## Calculated shear modulus and transverse speed of sound of crystals of two elements

For 15 crystals of two elements, the table gives shear modulus and transverse speed of sound. The values come from PET-OMat-S calculations that I run in UPET. The mean atomic mass is taken from the formula, not from the calculations.

| crystal | shear modulus (GPa) | mean atomic mass (u) | transverse speed of sound (km/s) |
|---|---|---|---|
| TiO2 (Pbcn) | 79 | 27 | 4.3 |
| CoO (rock salt) | 69 | 37 | 3.3 |
| ZrO2 (Pca2_1) | 97 | 41 | 4.1 |
| VNi2 (Immm) | 81 | 56 | 3.1 |
| CoCu4 (I4/m) | 57 | 63 | 2.5 |
| Co3Mo (Cu3Au type) | 120 | 68 | 3.5 |
| Ni8W (I4/mmm) | 93 | 73 | 2.9 |
| Ti3Mo5 (Im-3m) | 13 | 78 | 1.3 |
| LaAl (CsCl type) | 30 | 83 | 2.4 |
| Rh3Ge (Cu3Au type) | 77 | 95 | 2.6 |
| CoIr (Pm) | 139 | 126 | 2.9 |
| NiPt (P4/mmm) | 85 | 127 | 2.3 |
| FeW3 (R-3m) | 115 | 152 | 2.6 |
| PbTe (rock salt) | 18 | 167 | 1.5 |
| TaPt3 (Cu3Au type) | 60 | 192 | 1.7 |

Crystals with a higher transverse speed of sound mostly have a lower mean atomic mass, though not without exception. Compare FeW3 with Ti3Mo5. The transverse speed of sound is 2.6 km/s for FeW3 and 1.3 km/s for Ti3Mo5. The mean atomic mass is 152 u and 78 u. So FeW3 has the higher transverse speed of sound and yet the higher mean atomic mass. I find the same kind of exception when I compare CoIr with CoCu4. With 2.9 km/s against 2.5 km/s, CoIr has the higher transverse speed of sound, and still its mean atomic mass is higher: 126 u, where CoCu4 gives 63 u. The crystals that contain oxygen (3 of them) have a mean transverse speed of sound of 3.9 km/s, the others one of 2.4 km/s.